# Crystals of two elements: band gaps

This table holds calculated band gaps for 13 crystals of two elements. The method was HSE06@PBE, and the program GPAW 26.7.0. The structures used were those relaxed previously with PBE+D3(BJ), a separate method. The mean atomic mass in the table is not a result of the calculations. It follows directly from the chemical formula.

| crystal | structure | mean atomic mass (u) | band gap (eV) |
|---|---|---|---|
| BeCl2 | fluorite | 26.6 | 3.18 |
| ZrF4 | Ccce | 33.4 | 8.31 |
| AlBr3 | C2/m | 66.7 | 4.75 |
| BaCl2 | P-62m | 69.4 | 5.85 |
| BaCl2 | fluorite | 69.4 | 6.87 |
| NaI | P6_3/mmc | 74.9 | 4.48 |
| NaI | Cmmm | 74.9 | 3.31 |
| MgTe | rock salt | 76.0 | 1.10 |
| CdSe | P3_221 | 95.7 | 1.05 |
| GaTe | P-6m2 | 98.7 | 0.67 |
| AuCl | P4_2/ncm | 116.2 | 2.83 |
| CdI2 | P6_3mc | 122.1 | 2.99 |
| BiI3 | P-3 | 147.4 | 3.06 |

The largest band gap in the table is that of ZrF4, at 8.31 eV, and the smallest is that of GaTe, at 0.67 eV. In general, the band gap is smaller where the mean atomic mass is higher. One departure from this concerns BiI3 and CdSe. Although the mean atomic mass of BiI3 is higher, at 147.4 u against 95.7 u, its band gap is larger, at 3.06 eV against 1.05 eV. The mean atomic mass of NaI (P6_3/mmc) is 74.9 u and that of MgTe is 76.0 u, almost equal. Their band gap, however, differs clearly: 4.48 eV against 1.10 eV.